# Crystals that contain indium: density and mean nearest-neighbour distance

For 10 crystals that contain indium, the table gives the density and mean nearest-neighbour distance. The calculations used LDA as implemented in CP2K 2026.2. Mean atomic masses are taken from the formulas, not from the calculations.

```
crystal,structure,mean atomic mass (u),density (g/cm³),mean nearest-neighbour distance (Å)
ScAl4GaIn2N8,Cm,35,4.89,1.9195
YAlIn2N4,I-42m,50,5.86,1.9991
AlGa2InP4,Pm,51,4.00,2.3628
GaIn3P4,I-43m,67,5.85,2.5149
GaIn3S4,I-42m,68,5.01,2.5263
InAgTeS,I2_12_12_1,96,5.78,2.5604
InAgS2,R-3m,72,6.35,2.6403
In2SbP,P4mm,96,6.52,2.7607
AgInTe2,C2/m,119,7.71,2.9260
InSb2,P6/mmm,119,7.45,3.0836
```

In general, a larger mean nearest-neighbour distance goes with a higher mean atomic mass, with some exceptions. InAgS2 and InAgTeS go against this tendency. The mean nearest-neighbour distance of InAgS2 is larger (2.6403 Å against 2.5604 Å), yet its mean atomic mass is lower (72 u against 96 u).